**The formation energy, lattice parameter a and density of crystals of space group P-6m2 that contain carbon**

Below are calculated values for 10 crystals of space group P-6m2 that contain carbon. The table gives the formation energy, lattice parameter a and density, computed with r2SCAN+rVV10 in VASP 6.6.1.

| crystal | formation energy (eV/atom) | a (Å) | density (g/cm³) |
|---|---|---|---|
| TiSiC2 | 0.176 | 3.31 | 3.62 |
| Si2GeC | 1.258 | 3.59 | 2.81 |
| GeSiC2 | 0.522 | 3.16 | 3.42 |
| SiPbC2 | 1.527 | 3.45 | 5.92 |
| SiSnC2 | 1.044 | 3.37 | 4.16 |
| SiGe2C | 1.255 | 3.65 | 3.75 |
| GeSnC2 | 1.166 | 3.42 | 5.22 |
| GeSn2C | 1.227 | 4.48 | 6.46 |
| SiSn2C | 1.404 | 4.02 | 4.58 |
| SiPb2C | 1.693 | 4.17 | 6.82 |

The lattice parameter a and the formation energy tend to rise together. A larger lattice parameter a usually comes with a higher formation energy. GeSn2C and SiPbC2 break the tendency. With 4.48 Å, GeSn2C has a larger lattice parameter a than SiPbC2, which has 3.45 Å. Yet the formation energy of GeSn2C, 1.227 eV/atom, is lower than that of SiPbC2, 1.527 eV/atom. The series SiGe2C 3.65 Å, SiSn2C 4.02 Å, SiPb2C 4.17 Å replaces one element by the next one down its group. The lattice parameter a increases at every step. The lattice parameter a is largest for GeSn2C (4.48 Å) and smallest for GeSiC2 (3.16 Å).